We ran LDA+U calculations in GPAW on 6 crystals that contain oxygen and collected their effective electron mass and band gap in the table below. The crystal structures were relaxed beforehand with PBEsol, not with the method used for these values. No calculation is needed for the mean atomic mass: it follows from the chemical formula.

| crystal | structure | electron mass (mₑ) | mean atomic mass (u) | band gap (eV) |
|---|---|---|---|---|
| K2Li8NbSbO10 | P1 | 0.84 | 23.11 | 3.56 |
| Lu2VAsO8 | I-4m2 | 2.11 | 50.32 | 3.63 |
| LuAsO4 | I4_1/amd | 0.41 | 52.31 | 3.77 |
| HfGeO4 | P-4m2 | 0.25 | 52.52 | 1.02 |
| TaSbO5 | Amm2 | 0.45 | 54.67 | 0.89 |
| TaSbO5 | I4mm | 0.94 | 54.67 | 1.79 |

The largest band gap belongs to LuAsO4, with 3.77 eV, and the smallest band gap to TaSbO5 (Amm2), with 0.89 eV. On the whole, the mean atomic mass goes down as the band gap goes up. Expect some exceptions. Take LuAsO4 (band gap 3.77 eV, mean atomic mass 52.31 u) and K2Li8NbSbO10 (band gap 3.56 eV, mean atomic mass 23.11 u). The first has the larger band gap, but its mean atomic mass is higher, which goes against the trend. Although K2Li8NbSbO10 and Lu2VAsO8 are close in band gap (3.56 eV and 3.63 eV), they are well apart in mean atomic mass (23.11 u and 50.32 u).